Computed bulk modulus, formation energy and lattice parameter a for a set of crystals with the cubic perovskite structure

Below are 7 crystals with the cubic perovskite structure with their bulk modulus, formation energy and lattice parameter a. All values were calculated with revPBE using SIESTA.

```
crystal,bulk modulus (GPa),formation energy (eV/atom),a (Å)
ScGaO3,99,-1.4860,4.10
ScInO3,118,-1.7569,4.09
LaScO3,151,-3.2950,4.10
SiPbO3,181,-1.6046,3.78
CaSiO3,191,-2.6563,3.64
GeSiO3,197,-1.5256,3.63
SnSiO3,202,-1.5503,3.74
```

Lattice parameter a and bulk modulus tend to move in opposite directions in this table. The tendency fails for LaScO3 and ScInO3. Although LaScO3 has the larger lattice parameter a (4.10 Å against 4.09 Å), its bulk modulus is higher (151 GPa against 118 GPa). Mean bulk modulus: 193 GPa for the 4 crystals that contain silicon, 123 GPa for the rest.